Calculated electron affinity and minimum direct gap for films with (11-20) faces

For 15 films with (11-20) faces, electron affinity and minimum direct gap were calculated with PBE using SIESTA 5.4.2. The results are tabulated below. Structural relaxation preceded these calculations and was done with r2SCAN.

<table>
<tr><th>crystal</th><th>crystal structure</th><th>film</th><th>electron affinity (eV)</th><th>minimum direct gap (eV)</th></tr>
<tr><td>Na2PtC2(11-20)</td><td>P-3m1</td><td>9.1 Å</td><td>3.0</td><td>0.2</td></tr>
<tr><td>GaInBiAs(11-20)</td><td>R3m</td><td>6.6 Å</td><td>4.1</td><td>0.4</td></tr>
<tr><td>SnPbSe2(11-20)</td><td>R-3m</td><td>17.3 Å</td><td>3.7</td><td>0.6</td></tr>
<tr><td>K2PtC2(11-20)</td><td>P-3m1</td><td>10.4 Å</td><td>1.1</td><td>0.7</td></tr>
<tr><td>BaCd2P2(11-20)</td><td>P-3m1</td><td>8.9 Å</td><td>2.6</td><td>0.9</td></tr>
<tr><td>Rb2PdC2(11-20)</td><td>P-3m1</td><td>10.7 Å</td><td>0.5</td><td>1.5</td></tr>
<tr><td>Ba2PCl(11-20)</td><td>R-3m</td><td>9.2 Å</td><td>0.9</td><td>1.5</td></tr>
<tr><td>AlGa2Sb2As(11-20)</td><td>P3m1</td><td>4.2 Å</td><td>3.4</td><td>1.6</td></tr>
<tr><td>Si3Sn(11-20)</td><td>P3m1</td><td>10.0 Å, H-capped</td><td>3.3</td><td>1.6</td></tr>
<tr><td>NaLuS2(11-20)</td><td>R-3m</td><td>5.8 Å</td><td>2.5</td><td>1.7</td></tr>
<tr><td>ZnCdSeS(11-20)</td><td>R3m</td><td>10.0 Å</td><td>4.0</td><td>1.7</td></tr>
<tr><td>AlInP2(11-20)</td><td>R3m</td><td>4.0 Å</td><td>3.5</td><td>2.2</td></tr>
<tr><td>KYS2(11-20)</td><td>R-3m</td><td>4.1 Å</td><td>1.9</td><td>3.1</td></tr>
<tr><td>CsGeCl3(11-20)</td><td>R3m</td><td>7.7 Å</td><td>2.5</td><td>3.2</td></tr>
<tr><td>ScAlO3(11-20)</td><td>R-3</td><td>10.0 Å</td><td>2.7</td><td>3.6</td></tr>
</table>

The largest electron affinity is found for GaInBiAs(11-20) and the smallest electron affinity for Rb2PdC2(11-20), at 4.1 eV and 0.5 eV. The electron affinity varies without clear regard to the minimum direct gap. Of the crystals listed, 3 contain carbon. Their mean electron affinity is 1.5 eV, compared with 2.9 eV for the others.